## Calculated band gap and electron affinity of sheets that contain oxygen

Here are 11 sheets that contain oxygen, each with its band gap and electron affinity as calculated with LDA in VASP 6.6.1. The geometries used here had been relaxed with PBE+D3(BJ) first.

```
crystal           form  band gap (eV)  electron affinity (eV)
LiPH2O2   single layer           5.21                    1.16
ZrMo2O8       2 layers           3.17                    5.94
PbO           2 layers           2.30                    2.73
InBrO         2 layers           2.04                    5.29
LaYI2O2       2 layers           3.42                    3.13
V2O5          2 layers           1.85                    7.24
CdBiClO2      2 layers           2.90                    4.41
As2O3         2 layers           3.85                    2.44
SnO       single layer           2.93                    2.73
Hg2GeO4       2 layers           2.33                    4.80
BiClO         2 layers           2.54                    5.16
```

On the whole, the electron affinity drops as the band gap rises, though not in every case. ZrMo2O8 and PbO are an exception. ZrMo2O8 has a larger band gap than PbO (3.17 eV and 2.30 eV), but a larger electron affinity (5.94 eV and 2.73 eV).